### Table of band gaps for crystals of space group Cmmm that contain chlorine

Table lists 8 crystals of space group Cmmm that contain chlorine with band gaps, calculated with r2SCAN in VASP. Input structures: relaxed with PBEsol. Mean atomic mass is not a calculated result. It follows from the formula.

```
crystal      mean atomic mass (u)  band gap (eV)
Cs2Ge2BrCl5                 66.82            0.7
Cs2Sn2BrCl5                 76.04            0.7
TlAsCl4                     70.18            1.2
TlBiCl4                     92.53            1.9
Cs2Pb2BrCl5                 93.74            2.3
KAl2TlCl8                   48.42            4.5
Cs2Ba2BrCl5                 79.76            5.2
Cs2Ca2BrCl5                 60.31            5.8
```

The table gives no clear link between band gap and mean atomic mass.